Calculated distance to the site's neighbours and change in volume per atom of point defects in crystals that contain silver

The table lists the distance to the site's neighbours and change in volume per atom of 7 point defects in crystals that contain silver. All values were calculated with PET-MAD-S 1.6 in UPET.

```
crystal   crystal structure                      defect  mean distance to neighbours (Å)  change in volume (%)
AgInTe2               P-4m2  Si-doped, cell of 32 atoms                           2.5861                −1.311
Ag2IBrO8                I-4                      25% Cd                           2.5021                −1.348
Ag                 P6_3/mmc                    6.25% Pt                           2.8913                −1.086
Li2AlAg               F-43m  Zn-doped, cell of 32 atoms                           2.7064                −0.303
Ta2Al5Ag             P4/mmm  Pt-doped, cell of 32 atoms                           2.9379                 0.051
Ag3Hg            Cu3Au type  Sn-doped, cell of 32 atoms                           2.9714                 0.381
Na3In2Ag              Fd-3m  Pb-doped, cell of 24 atoms                           3.2172                 0.820
```

Most crystals with a larger distance to the site's neighbours also have a larger change in volume per atom. The rule is not strict. Ag with 6.25% Pt and Zn-doped Li2AlAg go against this tendency. The distance to the site's neighbours of Ag with 6.25% Pt is larger, 2.8913 Å against 2.7064 Å. Yet its change in volume per atom is smaller, −1.086 % against −0.303 %. The change in volume per atom ranges from −1.348 % for Ag2IBrO8 with 25% Cd to 0.820 % for Pb-doped Na3In2Ag.